## Table of electron affinity and mean nearest-neighbour distance for sheets that contain gallium

The table lists the electron affinity and mean nearest-neighbour distance of 7 sheets that contain gallium. All values were calculated with r2SCAN+D3(BJ) in GPAW.

```
crystal,form,electron affinity (eV),mean nearest-neighbour distance (Å)
AlGaTe2,2 layers,3.73,2.5735
GaS,"turned 180°, S over a hollow",3.76,2.3364
GaInS2,2 layers,4.47,2.4316
GaInSeS,2 layers,4.22,2.4913
GaSe,3 layers,3.70,2.4455
Ga5InTe6,2 layers,3.86,2.5722
Ga2SeS,single layer,3.53,2.3992
```

There is no clear link between the electron affinity and the mean nearest-neighbour distance here. The electron affinity ranges from 3.53 eV for Ga2SeS to 4.47 eV for GaInS2.